Values of effective hole mass, effective electron mass and band gap for 9 crystals that contain arsenic are given below. They were computed with GPAW using PBEsol. The mean atomic mass is not a calculated result. It follows from the chemical formula.

```
crystal,structure,hole mass (mₑ),electron mass (mₑ),mean atomic mass (u),band gap (eV)
AgAsO2,C2/m,2.935,0.587,53.7,1.8
ZnSiAsP,P-4,0.232,0.403,49.8,1.1
Ga4InAs2P3,P1,0.145,0.066,63.6,1.0
B6SbAsP4,C222,0.269,0.324,32.1,0.8
AlInAs2,Pmc2_1,0.140,0.055,72.9,0.7
Al4Sb2AsP,I-42m,0.217,0.170,57.2,0.6
K5SnAs3,P2_1/c,0.377,0.132,59.9,0.6
Ba4As2O,I4/mmm,0.254,0.194,102.2,0.6
Ga4InAs4P,I-4,0.083,0.033,72.4,0.5
```

The largest effective hole mass in the table is that of AgAsO2 (2.935 mₑ), the smallest that of Ga4InAs4P (0.083 mₑ). A larger effective hole mass mostly goes with a larger effective electron mass. K5SnAs3 and ZnSiAsP do not follow this tendency. The effective hole mass of K5SnAs3 is larger (0.377 mₑ vs. 0.232 mₑ), yet its effective electron mass is smaller than that of ZnSiAsP (0.132 mₑ vs. 0.403 mₑ).

With PBEsol, calculated band gaps tend to be smaller than those measured.